Below are 15 crystals that contain cadmium with their density, volume per atom and formation energy. Every value comes from a MACE-MPA-0 calculation in MACE 0.3.16.

| crystal | structure | density (g/cm³) | volume per atom (Å³) | formation energy (eV/atom) |
|---|---|---|---|---|
| MgCdSeS | Pmm2 | 3.86 | 26.664 | −0.98 |
| LiCdH2 | P4/mmm | 4.12 | 12.242 | 0.07 |
| ZnCd3SeS3 | Amm2 | 4.69 | 25.589 | −0.67 |
| Mg6ZnCdSe8 | C2/m | 4.71 | 21.055 | −1.03 |
| Cd3Se2S | I-4m2 | 5.06 | 28.863 | −0.64 |
| Cd4Te2SeS | R3m | 5.22 | 32.471 | −0.53 |
| Cd2Pb2SeS3 | P3m1 | 5.38 | 31.436 | −0.50 |
| CaCdSn | P-62m | 5.63 | 26.643 | −0.51 |
| Zn5CdO6 | P31m | 5.67 | 13.072 | −1.49 |
| Zn2Cd2HgTe5 | Cm | 5.86 | 33.865 | −0.42 |
| Mn2CdTe3 | P-6m2 | 6.41 | 26.133 | −0.19 |
| La2CdSiO6 | R-3 | 6.75 | 12.650 | −2.89 |
| CdPb3Te4 | C2/m | 7.69 | 33.593 | −0.40 |
| Mg2ZnCdAgAu | P-6m2 | 7.78 | 18.894 | −0.23 |
| HfCd2O4 | Pbam | 8.15 | 13.595 | −2.21 |

In this table, the density and the volume per atom show no clear relation. To get the density, divide the mean atomic mass (in u) by the volume per atom (in Å³) and multiply by 1.6605. The result is in g/cm³. HfCd2O4 has the highest density in the table, 8.15 g/cm³, and MgCdSeS has the lowest, at 3.86 g/cm³.